Here are 17 crystals that contain caesium with their maximum zone-centre phonon frequency without LO shift, longitudinal speed of sound, formation energy and elastic constant C13. The values come from MACE-MPA-0 calculations run in MACE.

```
crystal	max. phonon at Γ, no LO shift (cm⁻¹)	longitudinal speed of sound (km/s)	formation energy (eV/atom)	C13 (GPa)
Cs6I4O (R-3c)	191.08	2.047	-1.536	5
Cs4TlCl5 (I4)	120.06	2.333	-1.877	6
CsNaI2 (P-3m1)	130.74	2.202	-1.498	7
Cs2NaLaCl6 (P4/mmm)	267.18	3.050	-2.231	7
Cs2AuAsI6 (P4/mmm)	116.78	2.324	-0.859	8
Cs2AuPI6 (P4/mmm)	131.31	2.397	-0.784	9
Cs2AuBiI6 (P4/mmm)	108.73	2.200	-0.936	9
CsMn2B2 (I4/mmm)	599.06	4.023	0.304	9
Cs2AlAuI6 (P4/mmm)	267.55	2.434	-0.986	10
Cs2AuSbI6 (P4/mmm)	106.36	2.257	-0.906	10
CsCrS2 (R-3m)	297.36	4.483	-0.823	25
CsLi6BiO6 (R-3m)	551.24	5.743	-1.775	37
CsNb2BiO7 (P4/mmm)	874.44	4.549	-2.317	46
CsSe2O6 (Fd-3m)	480.60	6.059	-0.818	52
CsKNb2O6 (P4/mmm)	758.14	7.365	-2.458	80
Cs2TaNbO6 (P4/mmm)	663.75	6.489	-2.433	95
CsYHf2O6 (P4/mmm)	796.67	5.882	-3.251	95
```

There is a rough trend. A higher longitudinal speed of sound usually comes with a higher elastic constant C13. This does not hold for Cs2NaLaCl6 and Cs2AuSbI6, though: the longitudinal speed of sound of Cs2NaLaCl6 is higher (3.050 km/s compared with 2.257 km/s), yet its elastic constant C13 is lower than that of Cs2AuSbI6 (7 GPa compared with 10 GPa).